# Table of lattice parameter b, Young's modulus and bulk modulus for crystals of space group Pm

Calculated data: lattice parameter b, Young's modulus and bulk modulus of 13 crystals of space group Pm. Method: Stillinger-Weber. Program: LAMMPS. The mean atomic mass is not a calculated result. It follows from the formula.

| crystal | b (Å) | Young's modulus (GPa) | mean atomic mass (u) | bulk modulus (GPa) |
|---|---|---|---|---|
| Zn8Cd2TeSeS8 | 3.987 | 93.96 | 60.5 | 86 |
| Zn7HgSe8 | 4.043 | 71.99 | 80.6 | 65 |
| Zn2Cd2Hg2Se3S3 | 4.113 | 78.23 | 90.8 | 66 |
| Zn2CdHgSe4 | 4.147 | 68.58 | 95.0 | 60 |
| Cd4Hg4SeS7 | 4.149 | 80.07 | 97.2 | 63 |
| ZnCd3Se4 | 4.212 | 79.46 | 89.8 | 57 |
| Zn2Cd2TeSe3 | 4.212 | 77.92 | 90.0 | 60 |
| ZnHg3TeSe2S | 4.221 | 54.23 | 123.1 | 57 |
| ZnCd3TeSe2S | 4.243 | 78.56 | 90.0 | 57 |
| ZnCd3Te2S2 | 4.269 | 75.25 | 90.2 | 57 |
| Zn2CdHgTe2Se2 | 4.298 | 61.35 | 107.1 | 54 |
| Zn5CdHg2Te8 | 4.406 | 51.33 | 116.3 | 50 |
| ZnCd4HgTe6 | 4.531 | 50.35 | 123.4 | 44 |

A higher bulk modulus mostly goes with a smaller lattice parameter b in this table. An example that breaks the trend is Zn2Cd2Hg2Se3S3, whose bulk modulus of 66 GPa is higher than the 65 GPa of Zn7HgSe8, but whose lattice parameter b of 4.113 Å is larger than the 4.043 Å of Zn7HgSe8.

These calculations do not show whether all of these crystals can be made. Some exist only on paper.